## Computed maximum gap near the Fermi level and change in volume per atom of point defects in crystals that contain oxygen

Using SIESTA 5.4.2 with RPBE, we computed the maximum gap near the Fermi level and change in volume per atom of 6 point defects in crystals that contain oxygen. The results are listed in the table.

```
crystal	crystal structure	defect	max. gap near the Fermi level (eV)	change in volume (%)
LiAuO	I4/mmm	12.5% Pb	0.9	7.12
Na6PbO5	I4mm	16.7% Cd	1.1	5.56
Zr3HfO8	Pmm2	Bi-doped, cell of 24 atoms	3.3	3.68
Cu2S3O12	R-3	Cd-doped, cell of 34 atoms	4.2	3.29
Ba2Zr7O16	R-3	Ta-doped, cell of 25 atoms	3.7	-1.33
SnO2	P4_2/mnm	V-doped, cell of 24 atoms	0.6	-2.80
```

I looked for a link between maximum gap near the Fermi level and change in volume per atom but found none that was clear in these data.